Computed density and volume per atom for a set of crystals that contain oxygen

We report the density and volume per atom of 12 crystals that contain oxygen, calculated at the PBE level with VASP. The mean atomic mass requires no calculation, as it is fixed by the chemical formula.

```
crystal  structure  density (g/cm³)  mean atomic mass (u)  volume per atom (Å³)
LuGe3O      P4/mmm              7.2                 81.77                  18.8
Sb5O         F-43m              6.5                104.13                  26.6
ZrAgO4      P4/mmm              6.3                 43.85                  11.6
LaCoPO      P4/nmm              6.1                 61.20                  16.6
Zr3SiO      P4/mmm              5.6                 63.55                  18.7
Nb2Si2O     I4/mmm              5.3                 51.60                  16.0
Be2Cd2O     P4/mmm              5.3                 51.77                  16.4
NaZrO2       P-3m1              4.8                 36.55                  12.7
InO         P6/mmm              4.3                 65.41                  25.4
Be3Se2O   P6_3/mmc              4.2                 33.50                  13.2
K2ZrO2      P6/mmm              2.8                 40.28                  24.0
HO          P4/mmm              2.6                  8.50                   5.5
```

Across the table, the volume per atom spans from 5.5 Å³ in HO up to 26.6 Å³ in Sb5O. On the whole, the data show a positive tendency, with a higher mean atomic mass mostly found alongside a larger volume per atom. One exception is K2ZrO2 relative to LaCoPO. The volume per atom is 24.0 Å³ for K2ZrO2 and 16.6 Å³ for LaCoPO, but the mean atomic mass of K2ZrO2, 40.28 u, is lower than the 61.20 u of LaCoPO. A second counter-example is provided by Be3Se2O and ZrAgO4, where Be3Se2O has the larger volume per atom (13.2 Å³ and 11.6 Å³, respectively) but its mean atomic mass is lower (33.50 u and 43.85 u, respectively).